### Films with (111) faces: density of states near the Fermi level, mean nearest-neighbour distance, net spin moment per atom and work function

The table lists the density of states near the Fermi level, mean nearest-neighbour distance, net spin moment per atom and work function of 8 films with (111) faces, calculated with PBEsol in VASP.

```
crystal	crystal structure	film	DOS within 0.2 eV of the Fermi level (states/eV per atom)	mean nearest-neighbour distance (Å)	net moment per atom (μB)	work function (eV)
PrPt3(111)	Cu3Au type	4.7 Å	2.94	2.785	0.4	3.8
Ti2V7(111)	–	8 Å, Ti at the surface	1.52	2.484	0.2	3.2
CoPd(111)	–	9 Å, Co at the surface	1.40	2.530	1.1	4.8
FeAg(111)	–	9 Å, Fe at the surface	1.38	2.703	1.5	4.4
Co3Mo(111)	Cu3Au type	4.1 Å	1.28	2.377	0.5	5.1
FeCo3(111)	Cu3Au type	8.0 Å	1.02	2.421	1.9	5.2
La2MnGa6(111)	Fm-3m	5.1 Å	0.68	2.613	0.2	3.4
Ni3Mo2Si4(111)	–	9 Å, Mo at the surface	0.63	2.312	0.5	4.1
```

Grouping the crystals shows that the 3 which contain cobalt reach a mean net spin moment per atom of 1.2 μB, against 0.6 μB for the others. The work function and the net spin moment per atom tend to rise together: a larger work function usually goes with a larger net spin moment per atom. Co3Mo(111) and FeAg(111) break the pattern. The work function is 5.1 eV for Co3Mo(111) and 4.4 eV for FeAg(111), yet the net spin moment per atom of Co3Mo(111), 0.5 μB, is smaller than the 1.5 μB of FeAg(111).